### Calculated volume per atom, maximum atomic spin moment and formation energy across crystals that contain chromium

The values of volume per atom, maximum atomic spin moment and formation energy in the table come from PBE calculations in VASP 6.6.1 on 11 crystals that contain chromium.

```json
[
  {"crystal": "NbCr3C4 (C2/m)", "volume per atom (Å³)": 9.4, "max. spin moment of an atom (μB)": 1.7, "formation energy (eV/atom)": -0.044},
  {"crystal": "V2CrB2 (P4/mbm)", "volume per atom (Å³)": 9.6, "max. spin moment of an atom (μB)": 0.0, "formation energy (eV/atom)": -0.696},
  {"crystal": "Cr22WC6 (Fm-3m)", "volume per atom (Å³)": 10.2, "max. spin moment of an atom (μB)": 0.0, "formation energy (eV/atom)": -0.041},
  {"crystal": "Cr3Co3C (Fd-3m)", "volume per atom (Å³)": 10.3, "max. spin moment of an atom (μB)": 0.9, "formation energy (eV/atom)": 0.084},
  {"crystal": "ZrCrN2 (P-3m1)", "volume per atom (Å³)": 10.8, "max. spin moment of an atom (μB)": 2.4, "formation energy (eV/atom)": -0.840},
  {"crystal": "SrCr2Co6P5 (Pmmn)", "volume per atom (Å³)": 12.8, "max. spin moment of an atom (μB)": 1.2, "formation energy (eV/atom)": -0.583},
  {"crystal": "Y3Cr7B2 (P6_3/mmc)", "volume per atom (Å³)": 14.5, "max. spin moment of an atom (μB)": 0.7, "formation energy (eV/atom)": 0.137},
  {"crystal": "CrPdGe (Pnma)", "volume per atom (Å³)": 15.5, "max. spin moment of an atom (μB)": 3.2, "formation energy (eV/atom)": -0.164},
  {"crystal": "Cr3SbAs2 (Pm)", "volume per atom (Å³)": 17.3, "max. spin moment of an atom (μB)": 2.7, "formation energy (eV/atom)": -0.047},
  {"crystal": "Mg3Cr6CdPt5 (R3m)", "volume per atom (Å³)": 19.2, "max. spin moment of an atom (μB)": 3.5, "formation energy (eV/atom)": 0.081},
  {"crystal": "LuCrSn (Pnma)", "volume per atom (Å³)": 22.4, "max. spin moment of an atom (μB)": 3.3, "formation energy (eV/atom)": -0.226}
]
```

For the 3 crystals that contain carbon, the mean maximum atomic spin moment is 0.9 μB, while the remaining crystals average 2.1 μB. A larger volume per atom tends to go with a larger maximum atomic spin moment in this set. An exception is Y3Cr7B2, whose volume per atom of 14.5 Å³ is larger than that of NbCr3C4 (9.4 Å³), while its maximum atomic spin moment, 0.7 μB, is smaller than that of NbCr3C4, 1.7 μB.